### Computed density and elastic constant C11 of crystals of two elements

Listed are 9 crystals of two elements with their density and elastic constant C11, as calculated in the unnamed code with PBEsol. The mean atomic mass was derived from the formula alone.

```
crystal   structure  mean atomic mass (u)  density (g/cm³)  C11 (GPa)
ZnO       rock salt                 40.69            6.967     255.04
V7Fe         I4/mmm                 51.55            6.893     281.47
AlMo           R-3m                 61.47            6.692     250.42
Ca2Sb        I4/mmm                 67.31            3.665      65.42
WSi2         P6_222                 80.00            9.985     453.54
NaIn2        P6/mmm                 84.21            5.502      55.96
ZnAg      CsCl type                 86.62            9.508     124.90
LaGa3    Cu3Au type                 87.02            6.809     117.38
BaSr3         Fm-3m                100.05            3.136      14.15
```

In elastic constant C11, the table spanned 14.15 GPa (BaSr3) to 453.54 GPa (WSi2). A tendency showed between elastic constant C11 and density: the two mostly rose together. V7Fe and ZnAg did not fit the tendency. V7Fe had the higher elastic constant C11, 281.47 GPa against 124.90 GPa, and still the lower density, 6.893 g/cm³ against 9.508 g/cm³.